The electron affinity and mean nearest-neighbour distance reported here for 8 films with (110) faces that contain arsenic are calculated values. I obtained them with PBE, as implemented in CP2K 2026.2, and list them in the table.

| crystal | crystal structure | film | electron affinity (eV) | mean nearest-neighbour distance (Å) |
|---|---|---|---|---|
| In2AsP(110) | – | 8 Å, As at the surface | 3.8 | 2.5657 |
| In2AsN(110) | – | 9 Å, N at the surface | 4.6 | 2.3164 |
| In2SbAs(110) | – | 9 Å, As at the surface | 4.0 | 2.7506 |
| InAs(110) | – | 9 Å, As at the surface | 4.0 | 2.6508 |
| BAs(110) | zinc blende | 6.8 Å | 4.6 | 2.0412 |
| Ge6As2N4O3(110) | – | 9 Å, As at the surface | 4.9 | 1.8822 |
| Cd2As2O7(110) | C2/m | 11.1 Å | 5.5 | 1.8240 |
| AlAs(110) | zinc blende | 6.1 Å | 5.1 | 2.4692 |

As a rule, though not without exception, a crystal with a larger electron affinity has a smaller mean nearest-neighbour distance here. This does not hold for AlAs(110) and BAs(110). Although AlAs(110) has the larger electron affinity (5.1 eV against 4.6 eV), its mean nearest-neighbour distance (2.4692 Å) is larger than that of BAs(110) (2.0412 Å). The mean nearest-neighbour distance ranges from 1.8240 Å for Cd2As2O7(110) to 2.7506 Å for In2SbAs(110).